The minimum direct gap and formation energy shown here for 10 crystals of space group P-4m2 were not measured but calculated, with PBE as implemented in the unnamed plane-wave code.

```
crystal,minimum direct gap (eV),formation energy (eV/atom)
ZnCdTe2,0.72,-0.4514
Zn2SeS,1.48,-0.7556
Tl2Cd2I3Cl3,1.49,-0.8461
Zr2HfTiO8,2.32,-3.2353
HfTi3O8,2.42,-2.9989
LaTaO4,2.74,-2.8824
YTaO4,2.84,-3.0269
ScTaO4,2.93,-3.0316
TaAlO4,3.04,-2.6968
ZrHfO4,4.34,-3.3956
```

Among these crystals, ZnCdTe2 had the smallest minimum direct gap (0.72 eV) and ZrHfO4 the largest (4.34 eV). On the whole, the minimum direct gap decreased as the formation energy increased, so that crystals with a higher formation energy mostly had a smaller minimum direct gap. A comparison of TaAlO4 and Zr2HfTiO8 gave a contrary result: TaAlO4 had a higher formation energy (−2.6968 eV/atom, against −3.2353 eV/atom for Zr2HfTiO8), but its minimum direct gap was larger (3.04 eV, against 2.32 eV). For the series ScTaO4 2.93 eV, YTaO4 2.84 eV, LaTaO4 2.74 eV, which differed only in one element taken from successive periods of the same group, the minimum direct gap decreased each time. The 7 crystals that contain oxygen had a mean minimum direct gap of 2.95 eV, against 1.23 eV for the others.